**Calculated formation energy, shear modulus and bulk modulus for crystals that contain hafnium**

This memo covers 9 crystals that contain hafnium. For each one the table gives formation energy, shear modulus and bulk modulus, as calculated with PET-MAD-S 1.6 in UPET 0.3.1.

\begin{tabular}{lrrrr}
\hline
crystal & structure & formation energy (eV/atom) & shear modulus (GPa) & bulk modulus (GPa) \\
\hline
HfNbCN & P4/mmm & -1.28 & 148.4 & 249.2 \\
Zr3Hf2SiCN3 & Imm2 & -1.38 & 126.8 & 192.1 \\
HfSi3Ge2N8 & Cc & -0.96 & 94.2 & 188.0 \\
ZrHfGe2S8 & P422 & -0.94 & 44.3 & 102.9 \\
HfGe5N8 & I-4 & -0.35 & 69.7 & 186.9 \\
Hf3Ru3As2P & P-6 & -0.95 & 85.5 & 183.1 \\
HfTi3Si8 & C222 & -0.50 & 105.0 & 129.6 \\
ZrHf3NbC3N2 & Imm2 & -1.40 & 160.4 & 227.3 \\
Zr3Hf2N5 & R-3m & -1.95 & 131.2 & 214.5 \\
\hline
\end{tabular}

Sorting by shear modulus mostly sorts by formation energy in reverse: crystals with a higher shear modulus generally show a lower formation energy. The trend breaks for HfTi3Si8 and Hf3Ru3As2P. With 105.0 GPa against 85.5 GPa, the shear modulus of HfTi3Si8 is higher, while its formation energy of -0.50 eV/atom is higher than the -0.95 eV/atom of Hf3Ru3As2P. The highest formation energy in the table belongs to HfGe5N8, at -0.35 eV/atom, and the lowest to Zr3Hf2N5, at -1.95 eV/atom. For formation energy, the mean is -1.42 eV/atom across the 4 crystals that contain zirconium and -0.81 eV/atom across the others.